**Calculated ionisation energy, electron affinity and band gap of films with (11-20) faces**

Below are 7 films with (11-20) faces with their ionisation energy, electron affinity and band gap. All values come from r2SCAN+D3(BJ) calculations run in the unnamed plane-wave code. Structure relaxation was done earlier, with r2SCAN.

| crystal | crystal structure | film | ionisation energy (eV) | electron affinity (eV) | band gap (eV) |
|---|---|---|---|---|---|
| ScGa3C3(11-20) | P-6m2 | 8.6 Å | 4.008 | 3.453 | 0.555 |
| In3AsP2(11-20) | P3m1 | 8.5 Å | 5.347 | 3.890 | 1.457 |
| CdSnO3(11-20) | R-3 | 11.0 Å | 7.046 | 5.433 | 1.613 |
| ZnCdSeS(11-20) | R3m | 10.0 Å | 5.988 | 4.012 | 1.976 |
| ZnCdTe2(11-20) | P3m1 | 11.0 Å | 5.538 | 3.483 | 2.055 |
| Zn2Cd3Se2S3(11-20) | R3m | 8.1 Å | 6.127 | 3.985 | 2.142 |
| Zn5Te4Se(11-20) | R3m | 8.5 Å | 5.541 | 3.306 | 2.235 |

The largest electron affinity in the table belongs to CdSnO3(11-20) (5.433 eV), the smallest to Zn5Te4Se(11-20) (3.306 eV). The electron affinity and the ionisation energy tend to rise together: where the electron affinity is larger, the ionisation energy is usually higher. The tendency does not hold for In3AsP2(11-20) and Zn5Te4Se(11-20). With an electron affinity of 3.890 eV against 3.306 eV, In3AsP2(11-20) still has an ionisation energy of 5.347 eV, which is lower than the 5.541 eV of Zn5Te4Se(11-20). With an electron affinity of 3.453 eV for ScGa3C3(11-20) and 3.483 eV for ZnCdTe2(11-20), the two are close in electron affinity, yet their ionisation energies differ clearly: 4.008 eV against 5.538 eV. Crystals that contain cadmium (4 of them) average 4.228 eV in electron affinity, compared with 3.550 eV for the remaining entries.